We list below the volume per atom and band gap of 10 crystals that contain oxygen. None of these numbers is measured: all come from PBE calculations run in SIESTA.

```
crystal,structure,volume per atom (Å³),band gap (eV)
GaAgO2,P3m1,14.16,0.00
WMo2O9,Cmmm,15.28,0.00
CaCuSO,Cmcm,15.61,0.00
Ba2TiRuO6,Amm2,13.14,0.00
Hf3NbO8,P-4m2,11.23,0.00
RuWO5,Pmma,11.70,0.00
LiBiO3,R-3c,12.98,0.22
SrLi2TaNbO7,I4mm,12.18,1.49
Zr3GeO8,Cmmm,12.34,2.03
Y2SeO2,P-3m1,17.55,2.16
```

The volume per atom is largest for Y2SeO2, at 17.55 Å³, and smallest for Hf3NbO8, at 11.23 Å³. Knowing the band gap of a crystal in this table tells us little about its volume per atom.